**Calculated bulk modulus and elastic constant C33 for crystals that contain tungsten**

What follows is a table of 7 crystals that contain tungsten. The bulk modulus and elastic constant C33 in it were calculated at the r2SCAN level with the unnamed code.

```json
[
  {"crystal": "SrMnWO6", "structure": "P312", "bulk modulus (GPa)": 110, "C33 (GPa)": 119.7},
  {"crystal": "Al5CuWMo", "structure": "P4/mmm", "bulk modulus (GPa)": 163, "C33 (GPa)": 329.3},
  {"crystal": "WSn2", "structure": "P6_422", "bulk modulus (GPa)": 146, "C33 (GPa)": 271.2},
  {"crystal": "WMoO6", "structure": "P4/mmm", "bulk modulus (GPa)": 243, "C33 (GPa)": 631.0},
  {"crystal": "ReW3", "structure": "P4_2/mmc", "bulk modulus (GPa)": 329, "C33 (GPa)": 611.3},
  {"crystal": "TaW2N3", "structure": "P-62m", "bulk modulus (GPa)": 386, "C33 (GPa)": 781.0},
  {"crystal": "WN", "structure": "wurtzite", "bulk modulus (GPa)": 320, "C33 (GPa)": 685.9}
]
```

As a rough rule, crystals with a higher bulk modulus here also tend to have a higher elastic constant C33, though not in every case. For ReW3 and WMoO6, the bulk modulus is 329 GPa and 243 GPa, and the elastic constant C33 is 611.3 GPa and 631.0 GPa. Here the crystal with the higher bulk modulus has the lower elastic constant C33, against the tendency.